### Table of density of states near the Fermi level, heat capacity at 300 K, elastic constant C13 and minimum optical phonon frequency for crystals that contain titanium

I calculated the density of states near the Fermi level, heat capacity at 300 K, elastic constant C13 and minimum optical phonon frequency of 14 crystals that contain titanium with PBEsol in Quantum ESPRESSO, and the table below lists the results.

```
crystal            DOS within 0.2 eV of the Fermi level (states/eV per atom)  isobaric heat capacity at 300 K (J/(K·mol of atoms))  C13 (GPa)  min. optical phonon at Γ (cm⁻¹)
TiTaCN (P4/mmm)                                                         0.34                                                  18.7      114.9                            215.2
TiSe (WC type)                                                          0.21                                                  23.1       90.5                            272.4
ZrTiN2 (P4/mmm)                                                         0.40                                                  19.8      111.0                            225.9
TiS (WC type)                                                           0.19                                                  21.4      101.5                            344.6
TiNbC (R3m)                                                             0.73                                                  19.8      116.2                            220.3
TiTaC2 (R-3m)                                                           0.29                                                  18.0      171.0                            193.2
TiAlN2 (P-4m2)                                                          0.55                                                  18.3      155.7                            250.3
TiVC2 (P4/mmm)                                                          0.41                                                  17.5      122.0                            292.4
HfTi2CN2 (I4/mmm)                                                       0.37                                                  19.3      120.4                            188.0
TiAlN2 (P4/mmm)                                                         0.26                                                  18.0      156.5                            282.1
Hf2TiN3 (I4/mmm)                                                        0.33                                                  19.7      119.9                            124.8
HfTi2C3 (I4/mmm)                                                        0.14                                                  18.1      113.2                            180.2
Ti2VC3 (I4/mmm)                                                         0.35                                                  17.5      127.3                            259.9
TiGa (P4/mmm)                                                           0.70                                                  24.0       97.8                            201.1
```

- Mean heat capacity at 300 K: 18.4 J/(K·mol of atoms) over the 7 crystals that contain carbon, 20.6 J/(K·mol of atoms) over the rest.
- Crystals with a higher elastic constant C13 mostly have a lower heat capacity at 300 K, though not without exceptions.
- HfTi2CN2 does not fit this: its elastic constant C13 is higher than that of HfTi2C3 (120.4 GPa against 113.2 GPa), yet its heat capacity at 300 K is higher (19.3 J/(K·mol of atoms) against 18.1 J/(K·mol of atoms)).
- TiTaC2 and TiVC2 are another exception: TiTaC2 has the higher elastic constant C13 (171.0 GPa against 122.0 GPa), yet its heat capacity at 300 K is higher (18.0 J/(K·mol of atoms) against 17.5 J/(K·mol of atoms)).